The table lists the minimum direct gap, electron affinity, mean nearest-neighbour distance and ionisation energy of 15 films with (11-20) faces, which we calculate with PBE+D4 in CP2K 2026.2.

```
crystal,crystal structure,film,minimum direct gap (eV),electron affinity (eV),mean nearest-neighbour distance (Å),ionisation energy (eV)
CaCdF4(11-20),R-3m,7.6 Å,3.94,3.233,2.306,7.035
KBrO3(11-20),R3m,14.8 Å,3.59,2.805,1.931,6.399
Li4SeS(11-20),R-3m,10.4 Å,3.16,2.168,2.446,5.325
MgO(11-20),P6_3/mmc,5.2 Å,2.88,2.280,2.001,5.139
LiInS2(11-20),–,"8 Å, S at the surface",2.42,4.084,2.447,6.487
Li2In2S3O(11-20),–,"8 Å, O at the surface",2.28,3.513,2.210,5.794
Li2In2SeS3(11-20),–,"8 Å, Se at the surface",2.25,4.072,2.477,6.276
ZnCdTe2(11-20),P3m1,9.0 Å,1.90,3.458,2.676,5.358
Cd2HgSeS2(11-20),P3m1,4.2 Å,1.80,3.916,2.511,5.717
Li2In2TeS3(11-20),–,"8 Å, Te at the surface",1.77,4.037,2.489,5.794
BP(11-20),wurtzite,11.2 Å,1.62,4.582,1.911,5.535
B2SbAs(11-20),R3m,3.5 Å,1.56,3.935,2.048,4.953
CdSe(11-20),wurtzite,10.8 Å,1.44,4.375,2.628,5.815
AlGaInAs3(11-20),P3m1,8.2 Å,1.19,3.933,2.485,5.057
GaInSbN(11-20),P3m1,7.8 Å,0.36,4.302,2.155,4.502
```

The mean nearest-neighbour distance is largest for ZnCdTe2(11-20), at 2.676 Å, and smallest for BP(11-20), at 1.911 Å. The mean nearest-neighbour distance does not follow the minimum direct gap in any clear way in this set.